**Calculated defect formation energy and density of states near the Fermi level for point defects in crystals that contain vanadium**

For 9 point defects in crystals that contain vanadium I computed the defect formation energy and density of states near the Fermi level with r2SCAN in VASP, and the results are collected in the table below.

| crystal | crystal structure | defect | defect formation energy (eV) | DOS within 0.4 eV of the Fermi level (states/eV per atom) |
|---|---|---|---|---|
| V15Ru | Pm-3m | C interstitial, cell of 33 atoms | -0.9 | 1.23 |
| Ta2VB6 | R-3m | Ta-on-V antisite, cell of 36 atoms | 0.2 | 0.35 |
| TaVC | P3m1 | V-on-Ta antisite, cell of 27 atoms | 0.2 | 0.44 |
| TaNbVC3 | P3m1 | V-on-Nb antisite, cell of 24 atoms | 0.3 | 0.41 |
| HfV2 | cubic Laves | V-on-Hf antisite, cell of 24 atoms | 0.5 | 2.01 |
| V5P3N | P6_3/mcm | O interstitial, cell of 37 atoms | 2.2 | 0.78 |
| V2AlC | P6_3/mmc | C vacancy, cell of 31 atoms | 2.6 | 0.58 |
| V4W3 | I4/mmm | W vacancy (14-fold site), cell of 34 atoms | 3.6 | 1.08 |
| TaNb3VN5 | P3m1 | Nb vacancy (site 3 of 3), cell of 39 atoms | 4.0 | 0.22 |

In this table the density of states near the Fermi level and the defect formation energy show no clear relation to each other.

Each defect is neutral, and its energy is computed for atoms exchanged with the pure elements.